Listed below are 17 point defects in crystals that contain silicon with their gap between filled and empty levels and defect formation energy, all calculated with r2SCAN using GPAW 26.7.0.

```
crystal     crystal structure                                             defect  gap between filled and empty levels (eV)  defect formation energy (eV)
SiGe3O8                    C2                   O interstitial, cell of 25 atoms                                      3.69                         1.976
SnSiO4                   P2_1                   O interstitial, cell of 25 atoms                                      2.94                         1.564
TiSi2GeO8                Immm                Ti-on-Si antisite, cell of 36 atoms                                      2.07                        −1.111
Si3GeO8                    C2                   F interstitial, cell of 25 atoms                                      1.43                         0.408
Si7Sn                   P-43m                Si-on-Sn antisite, cell of 64 atoms                                      0.47                        −0.713
SiGe3                  P2_1/m                Ge-on-Si antisite, cell of 32 atoms                                      0.28                         0.092
Si5Ge2C                   I-4                 Ge-on-C antisite, cell of 32 atoms                                      0.21                         0.779
SrCaSi                   Pnma                       Si vacancy, cell of 23 atoms                                      0.03                         3.061
SiSn                     Imm2         Sn vacancy (site 3 of 3), cell of 29 atoms                                      0.00                         2.243
Al2SiO5                   P-1  Al-on-Si antisite (site 1 of 2), cell of 32 atoms                                      0.00                         2.456
Si5GeN8                    Pm         Si vacancy (site 2 of 5), cell of 27 atoms                                      0.00                        11.930
Si3Ge2SnN8                 Pm          N vacancy (site 6 of 8), cell of 27 atoms                                      0.00                         3.348
SiGe                     Imm2         Si vacancy (site 3 of 5), cell of 31 atoms                                      0.00                         3.228
Si3Ge5                  P-43m        Ge vacancy (next to 4 Ge), cell of 31 atoms                                      0.00                         3.260
Si                       Ia-3                       Si vacancy, cell of 31 atoms                                      0.00                         2.384
ZrSiS                  P4/nmm                   S interstitial, cell of 25 atoms                                      0.00                         4.948
Si3Ge4Sn                P-43m                       Ge vacancy, cell of 31 atoms                                      0.00                         2.413
```

In general, the gap between filled and empty levels is smaller where the defect formation energy is higher. An exception appears when the O interstitial in SiGe3O8 is compared with the Si-on-Sn antisite in Si7Sn. With a defect formation energy of 1.976 eV against −0.713 eV, the O interstitial in SiGe3O8 has the higher defect formation energy, while its gap between filled and empty levels (3.69 eV) is larger than that of the Si-on-Sn antisite in Si7Sn (0.47 eV).

Another exception concerns the Si vacancy in SrCaSi and the Sn vacancy in SiSn. The defect formation energy of the Si vacancy in SrCaSi is higher (3.061 eV against 2.243 eV), but its gap between filled and empty levels is larger (0.03 eV against 0.00 eV for the Sn vacancy in SiSn). Of all entries, the Si vacancy in Si5GeN8 has the highest defect formation energy (11.930 eV) and the Ti-on-Si antisite in TiSi2GeO8 the lowest defect formation energy (−1.111 eV). The defects are neutral. For their energies, atoms are taken from or given to the pure elements.